# Computed volume per atom and elastic constant C33, crystals that contain carbon

This table holds the volume per atom and elastic constant C33 of 13 crystals that contain carbon, calculated with HSE06 in the unnamed code.

| crystal | volume per atom (Å³) | C33 (GPa) |
|---|---|---|
| Nb6CN2 (P-31m) | 13.41 | 471 |
| Ti7NbC4 (R3m) | 13.28 | 337 |
| YAlCO (P6_3mc) | 13.29 | 286 |
| CO2 (I-42d) | 7.55 | 342 |
| Ta2VC3 (P-3m1) | 10.28 | 602 |
| Zr2VC3 (P-3m1) | 11.41 | 528 |
| MgZn3C4N8 (R-3m) | 10.80 | 402 |
| Lu2C (R-3m) | 20.99 | 143 |
| Ti2VC3 (P-3m1) | 9.49 | 598 |
| HfMoSi2C4 (P3m1) | 12.18 | 411 |
| Ti3VC4 (I4/mmm) | 9.60 | 605 |
| YInCO (P6_3mc) | 15.54 | 231 |
| TiAlWC (P-3m1) | 13.32 | 342 |

As a rule in this table, a higher elastic constant C33 goes together with a smaller volume per atom. I note Zr2VC3 against CO2 as an exception: the elastic constant C33 is 528 GPa vs. 342 GPa, so the elastic constant C33 of Zr2VC3 is higher, while its volume per atom, 11.41 Å³, is larger than the 7.55 Å³ I get for CO2.